## Table of density of states near the Fermi level and Fermi velocity for crystals that contain arsenic

This table contains calculated density of states near the Fermi level and Fermi velocity for 6 crystals that contain arsenic. Method: r2SCAN. Program: VASP 6.6.1. All structures had been relaxed with rev-vdW-DF2 before these calculations. Unlike the other quantities, the mean atomic mass requires no calculation beyond the formula.

| crystal | structure | mean atomic mass (u) | DOS within 0.2 eV of the Fermi level (states/eV per atom) | mean Fermi velocity (×10⁵ m/s) |
|---|---|---|---|---|
| GePbSbAs | R3m | 119 | 0.33 | 10.367 |
| ZrPbAsN | P3m1 | 97 | 0.39 | 7.338 |
| GePbAsP | R3m | 96 | 0.33 | 9.169 |
| SiPbAsP | R3m | 85 | 0.29 | 10.230 |
| BeSiAs2 | P-6m2 | 47 | 0.49 | 6.843 |
| B2AsN | P-3m1 | 28 | 0.25 | 9.321 |

The highest Fermi velocity in the table belongs to GePbSbAs (10.367 ×10⁵ m/s), the lowest Fermi velocity to BeSiAs2 (6.843 ×10⁵ m/s). The table shows a tendency for the Fermi velocity to be lower in crystals whose density of states near the Fermi level is higher. An exception is GePbSbAs: its density of states near the Fermi level is higher than that of B2AsN (0.33 states/eV per atom against 0.25 states/eV per atom), but its Fermi velocity is higher (10.367 ×10⁵ m/s against 9.321 ×10⁵ m/s).